Results for point defects in crystals that contain zirconium: maximum atomic spin moment and maximum gap near the Fermi level

Listed below are the calculated maximum atomic spin moment and maximum gap near the Fermi level of 10 point defects in crystals that contain zirconium. All values come from PBE calculations carried out in Quantum ESPRESSO 7.5. All calculations use crystal structures that had previously been relaxed with PBEsol.

\begin{tabular}{lrrrr}
\hline
crystal & crystal structure & defect & max. spin moment of an atom (μB) & max. gap near the Fermi level (eV) \\
\hline
ZrTiO4 & Pmc2\_1 & Ti vacancy, cell of 23 atoms & 0.83 & 2.2 \\
Zr3HfO8 & P-4m2 & 12.5\% N & 0.62 & 1.2 \\
ZrHfO4 & P-4m2 & Zr vacancy, cell of 23 atoms & 0.62 & 3.1 \\
Zr2SiGeO8 & I-4 & Zr vacancy (site 2 of 2), cell of 23 atoms & 0.59 & 3.2 \\
ZrTiPb2O6 & I4mm & 16.7\% N & 0.55 & 1.6 \\
ZrO2 & P4\_2/nmc & Nb-doped, cell of 24 atoms & 0.44 & 3.4 \\
Zr3Si3N8 & R3 & C-doped, cell of 28 atoms & 0.39 & 1.2 \\
Zr3N4 & I-43d & Zr vacancy, cell of 27 atoms & 0.39 & 1.7 \\
ZrSiC2 & P6\_3mc & 25\% Sc, +1\% biaxial strain in the (0001) plane & 0.35 & 0.7 \\
ZrHfGe2O8 & I-4 & Bi-doped, cell of 24 atoms & 0.14 & 2.3 \\
\hline
\end{tabular}

Knowing the maximum gap near the Fermi level of a crystal in this table gives no clear indication of its maximum atomic spin moment. Among these crystals, the maximum gap near the Fermi level of Nb-doped ZrO2 is the largest, at 3.4 eV. That of ZrSiC2 with 25% Sc is the smallest, at 0.7 eV.